## Computed formation energy and net spin moment per atom for crystals that contain nickel

The table below gives the formation energy and net spin moment per atom for 9 crystals that contain nickel, all of them calculated with r2SCAN+rVV10 in the unnamed plane-wave code.

```
crystal,structure,formation energy (eV/atom),net moment per atom (μB)
Fe2Ni,antifluorite,0.43,2.3
Fe7Ni,Fm-3m,0.08,2.5
Mn6AlNi,Pm-3,0.05,2.8
NiRuGe,P4/nmm,-0.14,0.5
MnNi4Ge3,Im-3m,-0.16,0.6
Ga2Ni9Ge,P-3m1,-0.28,0.2
NiCu3O4,Fmmm,-0.87,0.3
NiBr2,R-3m,-0.90,0.7
NiAsO4,I4_1md,-1.25,0.2
```

On the whole, the net spin moment per atom rises with the formation energy: where the formation energy is higher, the net spin moment per atom is mostly larger too. An exception is Fe2Ni: its formation energy of 0.43 eV/atom is higher than that of Mn6AlNi (0.05 eV/atom), but its net spin moment per atom is smaller, 2.3 μB compared with 2.8 μB. The formation energy ranges from −1.25 eV/atom for NiAsO4 to 0.43 eV/atom for Fe2Ni.